We report calculated formation energy and net spin moment per atom outside the frozen 4f shells for 13 crystals that contain thulium. Calculations used PBE in VASP 6.6.1.

| crystal | structure | formation energy (eV/atom) | net moment per atom, without frozen 4f (μB) |
|---|---|---|---|
| Tm2Fe12Co2Ru3 | R-3m | 0.035 | 1.43 |
| TmCo4Cu5Sn4 | I4/mcm | −0.061 | 0.20 |
| TmMnCu5 | Pnma | −0.095 | 0.56 |
| TmV4Co4Ni4 | I4/mmm | −0.105 | 0.01 |
| TmFe2Co4Sn6 | Immm | −0.112 | 0.00 |
| Tm2Cr5Ni12 | R-3m | −0.134 | 0.00 |
| Tm2Ni3B2C4 | Cmmm | −0.206 | 0.00 |
| Tm2Fe3Ge3 | Amm2 | −0.216 | 0.79 |
| TmFeSn2 | Immm | −0.228 | 0.00 |
| LiLa2TmNi3 | Cmcm | −0.275 | 0.00 |
| Tm9Zn12In2Ni7 | Fm-3m | −0.305 | 0.00 |
| Tm7InNi4Ge12 | P4/m | −0.667 | 0.00 |
| Tm2NiSi3 | P6/mmm | −0.825 | 0.00 |

The formation energy of Tm2Fe12Co2Ru3, 0.035 eV/atom, is the maximum of the set. The minimum, −0.825 eV/atom, belongs to Tm2NiSi3. The data show a general trend of net spin moment per atom outside the frozen 4f shells rising with formation energy. Compared with Tm2Fe3Ge3, TmV4Co4Ni4 has a higher formation energy (−0.105 eV/atom against −0.216 eV/atom), while its net spin moment per atom outside the frozen 4f shells is smaller (0.01 μB against 0.79 μB). Averaged over the 4 crystals that contain cobalt, the formation energy is −0.061 eV/atom. The other crystals average −0.328 eV/atom.

It is not established by these calculations that all listed crystals can be synthesised, and some of them exist only as models.